Table of films with (100) faces with surface energy and mean nearest-neighbour distance

The table lists the surface energy and mean nearest-neighbour distance of 14 films with (100) faces. All values were calculated with PBE in CP2K.

| crystal | crystal structure | film | surface energy (J/m²) | mean nearest-neighbour distance (Å) |
|---|---|---|---|---|
| MoSiO4(100) | Cmmm | 6.3 Å | 0.79 | 1.8322 |
| TiO2(100) | P4_2/mnm | 9.3 Å | 0.61 | 1.8513 |
| HfO2(100) | I4_1/amd | 4.0 Å | 0.96 | 1.9626 |
| TaWO4(100) | Cmmm | 14.0 Å | 1.22 | 1.9735 |
| RbO(100) | Immm | 12.5 Å | 0.41 | 2.1673 |
| CoSbS(100) | Pmn2_1 | 9.1 Å | 1.03 | 2.2770 |
| CoNiSi(100) | Pnma | 9.8 Å | 2.28 | 2.3026 |
| NiGe(100) | Pnma | 10.8 Å | 1.72 | 2.3858 |
| RuAs2(100) | Pnnm | 13.6 Å | 1.94 | 2.4405 |
| TiSi(100) | Pnma | 6.5 Å | 2.30 | 2.4498 |
| TiNbSi2(100) | Immm | 3.6 Å | 1.97 | 2.5407 |
| TaV(100) | Cmmm | 8.0 Å | 2.40 | 2.6080 |
| Cd2HgTe2Se(100) | I-4m2 | 4.6 Å | 0.15 | 2.7172 |
| Ag3Sn(100) | Pmmn | 9.8 Å | 0.56 | 2.9838 |

No crystal in the table has a mean nearest-neighbour distance above that of Ag3Sn(100), which is 2.9838 Å. No crystal has one below that of MoSiO4(100), which is 1.8322 Å. The surface energy does not tell us much about the mean nearest-neighbour distance here.